Here you find calculated gap between filled and empty levels, maximum shift of a host atom, defect formation energy and outward shift of the neighbours for 15 point defects in crystals that contain zinc. The method is r2SCAN, and the program is VASP 6.6.1.

\begin{tabular}{lrrrrrr}
\hline
crystal & crystal structure & defect & gap between filled and empty levels (eV) & max. shift of a host atom (Å) & defect formation energy (eV) & mean outward shift of neighbours (Å) \\
\hline
Zn5HgTe6 & P3m1 & Zn-on-Te antisite (site 3 of 6), cell of 36 atoms & 0.000 & 0.09 & 3.8 & -0.088 \\
MgZnSiO4 & Cm & Si vacancy (site 2 of 2), cell of 27 atoms & 0.000 & 0.66 & 12.4 & 0.322 \\
ZnCd3Te3Se & R3m & Te-on-Zn antisite, cell of 32 atoms & 0.312 & 0.38 & 2.6 & 0.255 \\
Mg2Zn2CdO5 & Cm & Mg vacancy (site 2 of 2), cell of 29 atoms & 0.000 & 0.26 & 8.9 & 0.222 \\
Mg3Zn3SeS5 & P3m1 & Zn-on-Mg antisite (site 3 of 3), cell of 36 atoms & 2.376 & 0.08 & 1.4 & -0.076 \\
ZnHgS2 & R3m & Hg-on-Zn antisite, cell of 28 atoms & 0.685 & 0.20 & 1.4 & 0.191 \\
Mg5ZnCdSe7 & Imm2 & Mg vacancy (site 3 of 5), cell of 27 atoms & 0.000 & 0.40 & 4.7 & 0.072 \\
ZnCd3Se2S2 & P3m1 & Se vacancy (next to 4 Cd), cell of 31 atoms & 1.462 & 0.58 & 2.8 & -0.248 \\
RbZn4As3 & P4/mmm & Rb vacancy, cell of 31 atoms & 0.000 & 0.08 & 2.3 & -0.008 \\
Zn3Te2Se & P3m1 & Te-on-Se antisite, cell of 24 atoms & 1.303 & 0.16 & 0.4 & 0.117 \\
Zn2BeCd3S6 & P3m1 & S vacancy (site 5 of 6), cell of 35 atoms & 1.772 & 0.52 & 2.4 & -0.329 \\
MgZn5O6 & P3m1 & Mg-on-Zn antisite (site 5 of 5), cell of 36 atoms & 1.575 & 0.02 & -2.5 & -0.015 \\
Zn3BeS4 & R3m & Zn-on-Be antisite, cell of 32 atoms & 3.135 & 0.16 & 0.2 & 0.135 \\
Mg2ZnCdTe4 & Cm & Cd-on-Zn antisite, cell of 32 atoms & 1.881 & 0.16 & 0.0 & 0.153 \\
MgZnCd2O4 & Pm & Zn-on-Cd antisite (site 1 of 2), cell of 32 atoms & 1.008 & 0.23 & -0.8 & -0.186 \\
\hline
\end{tabular}

As a rule, a larger gap between filled and empty levels comes with a lower defect formation energy. There may be exceptions. Not all crystals follow it. The Zn-on-Mg antisite in Mg3Zn3SeS5 has a larger gap between filled and empty levels than the Zn-on-Cd antisite in MgZnCd2O4, 2.376 eV versus 1.008 eV. Its defect formation energy, however, is higher: 1.4 eV versus -0.8 eV. The Mg-on-Zn antisite in MgZn5O6 has the lowest defect formation energy of all entries. The Si vacancy in MgZnSiO4 has the highest defect formation energy.

We treat neutral defects only. The energies assume exchange of atoms with the pure elements.